**Crystals that contain phosphorus: calculated minimum direct gaps**

This memo covers 13 crystals that contain phosphorus. Their minimum direct gaps come from HSE03 calculations run in the unnamed code and are given in the table that follows. Before these calculations, all structures had been relaxed with PBE. Unlike the other columns, the mean atomic mass needs no calculation, since the formula alone determines it.

| crystal | mean atomic mass (u) | minimum direct gap (eV) |
|---|---|---|
| GaBP2 (P3m1) | 35.62 | 1.54 |
| AlInP2 (R3m) | 50.94 | 1.83 |
| InBPN (P3m1) | 42.65 | 0.42 |
| YAlP2 (P3m1) | 44.46 | 2.23 |
| ZrCoP (half-Heusler) | 60.38 | 2.63 |
| AlPO4 (P3_121) | 20.33 | 7.26 |
| AlBP2 (P3m1) | 24.93 | 1.81 |
| SrCd2P2 (P-3m1) | 74.88 | 1.29 |
| AlInP2 (P3m1) | 50.94 | 2.11 |
| B4P3N (R3m) | 18.77 | 1.62 |
| Al4P3N (R3m) | 26.86 | 0.98 |
| In2AsP (R3m) | 83.88 | 0.42 |
| Al2In3P5 (R3m) | 55.33 | 1.82 |

Comparing the mean atomic mass column with the minimum direct gap column, we find no clear pattern between the two.